# Films with (100) faces: electron affinity, ionisation energy and band gap

The following table brings together 14 films with (100) faces, with electron affinity, ionisation energy and band gap for each, as calculated with PBEsol in the program SIESTA 5.4.2. All values refer to crystal structures that were relaxed beforehand with r2SCAN.

```json
[
  {"crystal": "CaSO4(100)", "crystal structure": "Cmcm", "film": "10.5 Å", "electron affinity (eV)": 1.4, "ionisation energy (eV)": 7.3, "band gap (eV)": 5.870},
  {"crystal": "La2BiN(100)", "crystal structure": "P4/nmm", "film": "9.5 Å", "electron affinity (eV)": 2.1, "ionisation energy (eV)": 2.7, "band gap (eV)": 0.530},
  {"crystal": "Sc2O3(100)", "crystal structure": "C2/m", "film": "11.3 Å", "electron affinity (eV)": 2.8, "ionisation energy (eV)": 6.5, "band gap (eV)": 3.682},
  {"crystal": "Si2Ge3Sn(100)", "crystal structure": "Pmn2_1", "film": "4.0 Å, H-capped", "electron affinity (eV)": 2.8, "ionisation energy (eV)": 4.9, "band gap (eV)": 2.076},
  {"crystal": "HfO2(100)", "crystal structure": "Pca2_1", "film": "10.4 Å", "electron affinity (eV)": 2.9, "ionisation energy (eV)": 7.0, "band gap (eV)": 4.103},
  {"crystal": "YSc4N5(100)", "crystal structure": "C2/m", "film": "9.3 Å", "electron affinity (eV)": 3.0, "ionisation energy (eV)": 3.6, "band gap (eV)": 0.604},
  {"crystal": "CO2(100)", "crystal structure": "P4_12_12", "film": "4.0 Å", "electron affinity (eV)": 3.4, "ionisation energy (eV)": 8.0, "band gap (eV)": 4.681},
  {"crystal": "Ca3H2I4(100)", "crystal structure": "I4/mmm", "film": "13.4 Å", "electron affinity (eV)": 3.4, "ionisation energy (eV)": 5.8, "band gap (eV)": 2.409},
  {"crystal": "AlGa2N3(100)", "crystal structure": "Cmc2_1", "film": "4.7 Å", "electron affinity (eV)": 3.9, "ionisation energy (eV)": 5.4, "band gap (eV)": 1.494},
  {"crystal": "SiC(100)", "crystal structure": "Pmma", "film": "9.0 Å", "electron affinity (eV)": 4.1, "ionisation energy (eV)": 4.4, "band gap (eV)": 0.240},
  {"crystal": "ZrSeO(100)", "crystal structure": "P4/nmm", "film": "3.6 Å", "electron affinity (eV)": 4.5, "ionisation energy (eV)": 5.7, "band gap (eV)": 1.246},
  {"crystal": "NbCrO4(100)", "crystal structure": "I-4m2", "film": "7.7 Å", "electron affinity (eV)": 4.5, "ionisation energy (eV)": 5.0, "band gap (eV)": 0.444},
  {"crystal": "GeO2(100)", "crystal structure": "rutile", "film": "6.6 Å", "electron affinity (eV)": 6.0, "ionisation energy (eV)": 8.3, "band gap (eV)": 2.316},
  {"crystal": "NaNiO2(100)", "crystal structure": "C2/m", "film": "5.0 Å", "electron affinity (eV)": 6.1, "ionisation energy (eV)": 6.3, "band gap (eV)": 0.208}
]
```

In most cases, the crystals with the higher ionisation energy are also the ones with the larger band gap. The comparison between NaNiO2(100) and Si2Ge3Sn(100) breaks the pattern. The ionisation energy is 6.3 eV for NaNiO2(100) and 4.9 eV for Si2Ge3Sn(100), but the band gap of NaNiO2(100), 0.208 eV, is smaller than the 2.076 eV found for Si2Ge3Sn(100). A mean ionisation energy of 3.9 eV for the 3 crystals that contain nitrogen stands against 6.3 eV for all the others. The ionisation energy spans a range from 2.7 eV for La2BiN(100) up to 8.3 eV for GeO2(100).